Here we report calculated formation energy, elastic constant C33 and transverse speed of sound for 13 crystals that contain aluminium. All values come from PET-OMat-S calculations run in UPET.

| crystal | structure | formation energy (eV/atom) | C33 (GPa) | transverse speed of sound (km/s) |
|---|---|---|---|---|
| Al4CoPt3 | R3 | −0.8937 | 268.34 | 2.6 |
| Al5CoAg2 | P-3m1 | −0.0991 | 142.59 | 2.3 |
| Ti2AlMoC2 | P6_3mc | −0.6672 | 339.12 | 4.8 |
| Al5PtRh4 | P4/m | −1.0469 | 225.90 | 3.0 |
| Al2Co2Cu3 | R3m | 0.0228 | 249.16 | 2.7 |
| Al2RhRu | P4/mmm | −0.9005 | 326.98 | 3.7 |
| Al2NiAg | R3m | −0.0823 | 196.34 | 2.5 |
| AlRhRuMo | P4mm | −0.4707 | 295.93 | 3.4 |
| AlCoCu2 | P3m1 | −0.0273 | 250.03 | 2.8 |
| Al3Ni2Ru | P4/mmm | −0.6721 | 283.91 | 3.7 |
| Al4CoCu3 | P3m1 | −0.0195 | 157.84 | 2.6 |
| AlCoCu | P3m1 | −0.0334 | 261.06 | 2.8 |
| VAlC2 | R3m | 0.1427 | 254.19 | 4.0 |

- Crystals with a higher transverse speed of sound tend to have a higher elastic constant C33 as well, though not necessarily without exceptions.
- The trend does not hold for Al5PtRh4 and Al4CoPt3. Although the transverse speed of sound of Al5PtRh4 is higher (3.0 km/s versus 2.6 km/s), its elastic constant C33 (225.90 GPa) is lower than that of Al4CoPt3 (268.34 GPa).
- The 3 crystals that contain ruthenium have a mean elastic constant C33 of 302.27 GPa, compared with 234.46 GPa for the rest.
- Looking at the elastic constant C33, the largest value belongs to Ti2AlMoC2 (339.12 GPa) and the smallest to Al5CoAg2 (142.59 GPa).